The data set covers 15 point defects in crystals that contain bismuth. For each crystal it gives maximum shift of a host atom and defect formation energy, calculated with MACE-MPA-0 using MACE 0.3.16.

```
crystal        crystal structure                                                             defect  max. shift of a host atom (Å)  defect formation energy (eV)
TlBiS2                      R-3m                                 S-on-Bi antisite, cell of 28 atoms                           0.50                           2.8
Au4PbBi                    F-43m                                  Pb interstitial, cell of 25 atoms                           1.38                           1.9
ScBi2SbTe4Se2                  –  Te vacancy (next to 3 Bi, 2 Sb and 1 Sc), sheet, cell of 19 atoms                           0.32                           1.8
KMgBi                     P4/nmm                                       Mg vacancy, cell of 23 atoms                           0.12                           1.7
GaBi                 zinc blende                                  Bi interstitial, cell of 33 atoms                           2.20                           1.7
Al3Ga3Bi2As4                  Cm                                  As interstitial, cell of 49 atoms                           2.11                           1.4
AlPd6BBi                     P-6                        Pd vacancy (10-fold site), cell of 26 atoms                           0.40                           1.2
Ba2TaBiO6                   Pmm2                                   H interstitial, cell of 31 atoms                           0.89                           1.2
KBi2                 cubic Laves                                  Bi interstitial, cell of 25 atoms                           1.03                           1.0
CuBi                   NiAs type                                Cu-on-Bi antisite, cell of 32 atoms                           0.13                           0.9
AlInBiAs                      Pm                                  As interstitial, cell of 33 atoms                           1.38                           0.8
Au2Bi                cubic Laves                                       Au vacancy, cell of 23 atoms                           0.14                           0.4
AgBiTeSe                     R3m                                Bi-on-Ag antisite, cell of 28 atoms                           0.13                           0.2
InBiBr6                        –                         Bi-on-In antisite, sheet, cell of 32 atoms                           0.17                           0.2
Na3Bi                      Fm-3m               Na vacancy (next to 4 Bi and 4 Na), cell of 31 atoms                           1.04                          -0.2
```

The maximum shift of a host atom ranges from 0.12 Å for the Mg vacancy in KMgBi to 2.20 Å for the Bi interstitial in GaBi. No clear trend links maximum shift of a host atom and defect formation energy in these data. The 3 crystals that contain aluminium have a mean maximum shift of a host atom of 1.30 Å. The others have a mean of 0.67 Å. Only neutral defects are included. The reservoir for exchanged atoms is the pure elements.